Degree of spin polarisation near the Fermi level, density of states near the Fermi level and net spin moment per atom of crystals of space group P4/nmm

The values in this table are degree of spin polarisation near the Fermi level, density of states near the Fermi level and net spin moment per atom for 7 crystals of space group P4/nmm, calculated in CP2K 2026.2 at the PBE level. Before these calculations, the structures had been relaxed with a different method, PBEsol. The mean atomic mass in the table is not a calculated result. It follows directly from the formula.

| crystal | degree of spin polarisation (%) | DOS within 0.2 eV of the Fermi level (states/eV per atom) | net moment per atom (μB) | mean atomic mass (u) |
|---|---|---|---|---|
| AlCo | 33 | 0.699 | 0.5 | 43 |
| MnAlGe | 19 | 0.472 | 0.6 | 52 |
| LaCrPO | 25 | 0.299 | 0.6 | 59 |
| NiCu | 60 | 1.035 | 0.2 | 61 |
| LaMnAs | 57 | 0.669 | 0.4 | 90 |
| LaCrBiO | 12 | 0.521 | 0.7 | 104 |
| LiMnBi2 | 22 | 0.659 | 0.9 | 120 |

Looking at the net spin moment per atom, the range runs from 0.2 μB for NiCu up to 0.9 μB for LiMnBi2. If you compare degrees of spin polarisation near the Fermi level and net spin moments per atom, the crystals with the higher degrees of spin polarisation near the Fermi level mostly have the smaller net spin moments per atom. An example that does not fit is LiMnBi2 against MnAlGe: 22 % against 19 % in degree of spin polarisation near the Fermi level, but 0.9 μB against 0.6 μB in net spin moment per atom, so the net spin moment per atom of LiMnBi2 is larger.